For 8 point defects in crystals that contain tellurium, we collect here the maximum gap near the Fermi level, defect formation energy, outward shift of the neighbours and maximum shift of a host atom as obtained from rev-vdW-DF2 calculations carried out in VASP.

| crystal | crystal structure | defect | max. gap near the Fermi level (eV) | defect formation energy (eV) | mean outward shift of neighbours (Å) | max. shift of a host atom (Å) |
|---|---|---|---|---|---|---|
| SnBiSbTe4 | R3m | Te vacancy (next to 3 Sb), cell of 27 atoms | 0.25 | 1.69 | −0.10 | 0.1 |
| Ga8Te2Se3S3 | P1 | Te vacancy (site 2 of 2), cell of 31 atoms | 0.25 | 1.51 | −0.32 | 0.4 |
| GeBi2Sb2Te7 | P3m1 | Te vacancy (site 5 of 7), cell of 35 atoms | 0.26 | 1.95 | −0.06 | 0.4 |
| WTeSe | P-6m2 | W-on-Se antisite, cell of 24 atoms | 0.40 | 5.63 | −0.18 | 0.2 |
| WMoTe3S | P3m1 | Mo-on-W antisite, cell of 24 atoms | 0.41 | −0.47 | 0.00 | 0.0 |
| Mo2TeSe2S | P3m1 | Te-on-Se antisite (site 1 of 2), cell of 24 atoms | 0.46 | 0.71 | 0.05 | 0.0 |
| Sc2Ge2Te5 | P-3m1 | Ge-on-Sc antisite, cell of 36 atoms | 0.67 | 2.80 | 0.03 | 0.3 |
| GeBi2Te4 | R-3m | Bi vacancy, cell of 27 atoms | 0.69 | 2.18 | −0.04 | 0.3 |

The outward shift of the neighbours ranges from −0.32 Å for the Te vacancy in Ga8Te2Se3S3 to 0.05 Å for the Te-on-Se antisite in Mo2TeSe2S. Crystals with a larger outward shift of the neighbours tend to have a larger maximum gap near the Fermi level as well. An example of an exception is provided by the Te-on-Se antisite in Mo2TeSe2S and the Bi vacancy in GeBi2Te4. The outward shift of the neighbours is larger for the Te-on-Se antisite in Mo2TeSe2S (0.05 Å) than for the Bi vacancy in GeBi2Te4 (−0.04 Å), but the maximum gap near the Fermi level is smaller for the Te-on-Se antisite in Mo2TeSe2S, at 0.46 eV against 0.69 eV. The 3 crystals that contain selenium have a mean outward shift of the neighbours of −0.15 Å, compared with −0.03 Å for the rest. These energies describe neutral defects and are referred to the pure elements as the source and sink of atoms.